The table lists the minimum direct gaps of 12 crystals of space group Pmm2, which I calculated with PBEsol in Quantum ESPRESSO. I used structures that had been relaxed beforehand with PBE. Unlike the other columns, the mean atomic mass follows directly from the formula.

| crystal | minimum direct gap (eV) | mean atomic mass (u) |
|---|---|---|
| Sr2ScTaO6 | 1.71 | 50 |
| Mg2Zn2Te3Se | 1.18 | 80 |
| Ca2ScTaO6 | 3.05 | 40 |
| TiSnPb2O6 | 1.86 | 68 |
| Zr2SnPbO6 | 1.85 | 60 |
| YSc6InN8 | 0.28 | 37 |
| KLaZr2O6 | 3.52 | 46 |
| YSc6GaN8 | 0.17 | 34 |
| ScTaPb2O6 | 2.70 | 74 |
| Ba2ScTaO6 | 1.58 | 60 |
| Ta3NbO10 | 2.45 | 57 |
| Mg2ScTaO6 | 2.80 | 37 |

In this table I see no clear relation between the mean atomic mass and the minimum direct gap. In the series Mg2ScTaO6 2.80 eV, Ca2ScTaO6 3.05 eV, Sr2ScTaO6 1.71 eV, Ba2ScTaO6 1.58 eV, where one element moves down a group, the minimum direct gap does not change in one direction. The minimum direct gap ranges from 0.17 eV for YSc6GaN8 to 3.52 eV for KLaZr2O6.